# Results for crystals of four elements: density and volume per atom

The table gives density and volume per atom for 19 crystals of four elements, calculated with PBE in VASP. The column of mean atomic mass needs no calculation, only the formula.

```
crystal,structure,density (g/cm³),volume per atom (Å³),mean atomic mass (u)
H6C3NO,P-1,1.14,9.5,7
CaAlBrCl3,Cmmm,1.37,51.2,42
RbAlH8N4,P4/n,1.94,10.8,13
CaZnAl5Si9,P1,3.14,16.3,31
ZrAl3B3N,P4mm,3.79,12.0,27
Ga2GeSeS4,I-42m,3.80,22.9,52
BaMgPF,P4/nmm,3.87,22.7,53
BaGaSiCl,R3m,4.38,25.6,68
ZnBe2Te2O,I4/mmm,4.58,21.4,59
MgZn2TeSe2,I-4m2,4.58,26.6,73
KPd2Se2I,Cmmm,4.79,31.0,89
AlBSb3P2,Pmm2,4.89,22.6,66
ScInTeSe,P1,5.17,29.4,92
ScInTeSe,P3m1,5.25,29.0,92
Nb2SnB2O,P4/mmm,5.41,17.5,57
Y5ZnTl2Sn,P4/mmm,6.07,31.5,115
WSiS2N,P4/mmm,6.67,14.5,58
BaPtPbSe3,P4mm,7.45,28.8,129
WSiSN2,P4/mmm,7.84,11.5,54
```

The mean atomic mass and the volume per atom broadly rise together in this table. BaGaSiCl goes against this. Its mean atomic mass is higher than that of CaAlBrCl3 (68 u against 42 u), yet its volume per atom is smaller (25.6 Å³ against 51.2 Å³). Likewise for WSiS2N and Ga2GeSeS4. The mean atomic mass of WSiS2N is higher (58 u against 52 u), but its volume per atom is smaller (14.5 Å³ against 22.9 Å³). The volume per atom ranges from 9.5 Å³ for H6C3NO to 51.2 Å³ for CaAlBrCl3. Mean volume per atom: 11.7 Å³ for the 5 crystals that contain nitrogen, 26.9 Å³ for the rest. Measured volumes are usually slightly smaller than those from PBE, so the calculated densities are a little low.